**Effective electron mass and minimum direct gap calculated for crystals of three elements**

For 7 crystals of three elements we have calculated the effective electron mass and minimum direct gap with LDA, using CP2K, and the results are collected in the following table. A word on the structures: they were relaxed with rVV10 before the calculations reported here.

| crystal | electron mass (mₑ) | minimum direct gap (eV) |
|---|---|---|
| Ga2Ge2O5 (P-3m1) | 0.19 | 0.7 |
| Ge2SeS (Amm2) | 0.27 | 0.8 |
| GeSn3O4 (P4mm) | 0.29 | 1.5 |
| AlBN2 (Amm2) | 0.48 | 2.8 |
| B6AsN5 (R32) | 0.67 | 1.6 |
| B6PN5 (R32) | 0.68 | 1.8 |
| H3CBr (P2_1/c) | 1.15 | 4.2 |

On the whole, the effective electron mass is larger where the minimum direct gap is larger. This is a tendency, not a strict law. Exceptions exist, and AlBN2 and B6AsN5 provide one. Although AlBN2 has the larger minimum direct gap of the two, 2.8 eV against 1.6 eV, its effective electron mass of 0.48 mₑ is smaller than that of B6AsN5, 0.67 mₑ. If we separate the 3 crystals that contain germanium from the rest, the mean minimum direct gap is 1.0 eV in the first group and 2.6 eV in the second.